Using GPAW 26.7.0 with PBE, I calculated the band gap and mean nearest-neighbour distance of 8 films that contain sodium, as listed below.

```
crystal	crystal structure	film	band gap (eV)	mean nearest-neighbour distance (Å)
Na3AsS4(001)	P-42_1c	14.4 Å	1.7	2.457
Na2PtC2(11-20)	P-3m1	9.1 Å	0.2	1.919
NaBiS2(100)	Fdd2	4.1 Å	2.1	2.584
NaSrGe4(11-20)	–	8 Å, Na at the surface	0.0	2.826
NaCl(001)	rock salt	14.0 Å	5.0	2.820
Na3P(0001)	P6_3/mmc	17.7 Å	0.5	2.899
Na2Bi2TeS3(010)	Cm	6.3 Å	0.5	2.666
KNaTe(001)	Pnma	14.1 Å	1.8	3.206
```

I could not see any clear link between the band gap and the mean nearest-neighbour distance in these results.